## A table of distance to the site's neighbours, substitution energy and change in volume per atom for arsenic-doped crystals

We calculated the distance to the site's neighbours, substitution energy and change in volume per atom of 13 arsenic-doped crystals using r2SCAN as implemented in VASP. The table below collects the values.

| crystal | crystal structure | defect | mean distance to neighbours (Å) | substitution energy (eV) | change in volume (%) |
|---|---|---|---|---|---|
| Ni3Pb2S2 | R-3m | As-doped, cell of 28 atoms | 2.722 | 0.79 | -1.880 |
| WSi2 | P6_222 | As-doped, cell of 27 atoms | 2.661 | 2.00 | 1.208 |
| ZrOsP | P-62m | As-doped, cell of 27 atoms | 2.619 | 0.95 | 0.972 |
| AlRu | CsCl type | As-doped, cell of 32 atoms | 2.534 | 0.57 | 0.030 |
| SrSi2 | P4_332 | As-doped, cell of 24 atoms | 2.521 | -0.21 | 1.085 |
| AlIn5N6 | P3m1 | As-doped, cell of 36 atoms | 2.499 | 1.41 | 3.672 |
| SiGe3 | P-6m2 | As-doped, cell of 32 atoms | 2.478 | 0.43 | 0.362 |
| CaSi2 | R-3m | As-doped, cell of 48 atoms | 2.477 | -0.20 | -0.045 |
| MoSiC2 | P6_3mc | As-doped, cell of 32 atoms | 2.459 | -0.42 | 3.590 |
| CuInS2 | I-42d | As-doped, cell of 32 atoms | 2.455 | 2.74 | 0.788 |
| Si2Ge | P3m1 | As-doped, cell of 24 atoms | 2.445 | 0.55 | 0.283 |
| Zn6TeSe3S2 | P3m1 | As-doped, cell of 36 atoms | 2.383 | 1.98 | -0.222 |
| SiC | wurtzite | As-doped, cell of 48 atoms | 2.217 | 4.91 | 2.989 |

Among these crystals, As-doped Ni3Pb2S2 had the largest distance to the site's neighbours, at 2.722 Å, and As-doped SiC the smallest, at 2.217 Å. The substitution energies did not follow the distances to the site's neighbours in any evident way. Each defect carried no charge, and its energy was counted relative to the pure elements with which atoms were exchanged.